Crystals of four elements compared by density, minimum optical phonon frequency and mean nearest-neighbour distance

Calculations with SevenNet-0 in SevenNet 0.13.0 give the density, minimum optical phonon frequency and mean nearest-neighbour distance of the 12 crystals of four elements collected in the table.

\begin{tabular}{lrrrr}
\hline
crystal & structure & density (g/cm³) & min. optical phonon at Γ (cm⁻¹) & mean nearest-neighbour distance (Å) \\
\hline
HfTiGe2O6 & Pmm2 & 5.828 & -175.3 & 1.96 \\
Ga2Cd3SnO8 & Cm & 6.454 & 34.3 & 2.06 \\
Ca2NbBiO6 & Pmm2 & 4.681 & -152.5 & 2.07 \\
TiVMoN3 & P3m1 & 6.850 & 80.1 & 2.07 \\
HfTi2N2O & I4mm & 8.452 & 57.9 & 2.11 \\
KLiBi2O6 & R3m & 5.938 & -171.9 & 2.16 \\
NbInSn2O6 & P4/mmm & 6.305 & -270.1 & 2.18 \\
Ca2ZrHfO6 & P4/mmm & 5.241 & -160.7 & 2.23 \\
BaHf2PbO6 & I-42m & 9.127 & -61.8 & 2.23 \\
Zr4TiC2N3 & I4/mmm & 6.571 & 93.9 & 2.23 \\
Hf2TiNbSi4 & Pm & 7.768 & 79.8 & 2.54 \\
AlAgRhRu & F-43m & 9.346 & 83.4 & 2.69 \\
\hline
\end{tabular}

By and large, minimum optical phonon frequency and density rise together in this table, with a higher minimum optical phonon frequency usually meaning a higher density. An exception is Ca2NbBiO6: its minimum optical phonon frequency is higher than that of NbInSn2O6 (-152.5 cm⁻¹ against -270.1 cm⁻¹), yet its density is lower (4.681 g/cm³ against 6.305 g/cm³).

Likewise, Zr4TiC2N3 and BaHf2PbO6 do not follow the pattern. The minimum optical phonon frequency of Zr4TiC2N3 is higher than that of BaHf2PbO6 (93.9 cm⁻¹ and -61.8 cm⁻¹ respectively), whereas its density is lower (6.571 g/cm³ against 9.127 g/cm³). Looking down the column for minimum optical phonon frequency, we find the highest value for Zr4TiC2N3 (93.9 cm⁻¹) and the lowest for NbInSn2O6 (-270.1 cm⁻¹). Among the crystals listed, 8 contain oxygen. Their minimum optical phonon frequency averages -112.5 cm⁻¹, compared with 84.3 cm⁻¹ for the others. Frequencies listed with a minus sign are imaginary frequencies. Where one appears, the structure is not stable in the form given.